**Calculated volume per atom, maximum zone-centre phonon frequency without LO shift and density of crystals of space group R3c**

We calculated the volume per atom, maximum zone-centre phonon frequency without LO shift and density for 15 crystals of space group R3c using MACE-MPA-0 in MACE 0.3.16, and the results are gathered in the table. Unlike the other columns, the mean atomic mass comes from the formula alone and needs no calculation.

| crystal | mean atomic mass (u) | volume per atom (Å³) | max. phonon at Γ, no LO shift (cm⁻¹) | density (g/cm³) |
|---|---|---|---|---|
| AlGaO3 | 28.94 | 9.31 | 687.0 | 5.160 |
| CrFeO3 | 31.17 | 10.46 | 537.4 | 4.946 |
| AlInO3 | 37.96 | 10.55 | 649.8 | 5.973 |
| MnGeO3 | 35.11 | 10.58 | 640.3 | 5.511 |
| LiTaO3 | 47.18 | 10.87 | 894.1 | 7.210 |
| HfCoO3 | 57.08 | 11.90 | 714.6 | 7.967 |
| CrBiO3 | 61.79 | 12.61 | 690.2 | 8.138 |
| ZrMnO3 | 38.83 | 13.06 | 691.5 | 4.939 |
| YScO3 | 36.37 | 13.21 | 605.8 | 4.573 |
| ZrCdO3 | 50.33 | 13.52 | 701.2 | 6.181 |
| Ag3AsO3 | 63.79 | 14.70 | 621.8 | 7.207 |
| VAgS3 | 51.00 | 18.72 | 328.0 | 4.523 |
| AlInS3 | 47.60 | 19.84 | 329.4 | 3.983 |
| GaInS3 | 56.14 | 20.82 | 327.2 | 4.479 |
| AlInSe3 | 75.74 | 23.37 | 241.8 | 5.381 |

By and large, the density and the maximum zone-centre phonon frequency without LO shift rise together here: where the density is higher, the maximum zone-centre phonon frequency without LO shift is usually higher too. A case that breaks the pattern is Ag3AsO3. Its density of 7.207 g/cm³ is higher than the 4.939 g/cm³ of ZrMnO3, and yet its maximum zone-centre phonon frequency without LO shift, at 621.8 cm⁻¹, is lower than the 691.5 cm⁻¹ of ZrMnO3. Of all entries, LiTaO3 has the highest maximum zone-centre phonon frequency without LO shift (894.1 cm⁻¹) and AlInSe3 has the lowest maximum zone-centre phonon frequency without LO shift (241.8 cm⁻¹).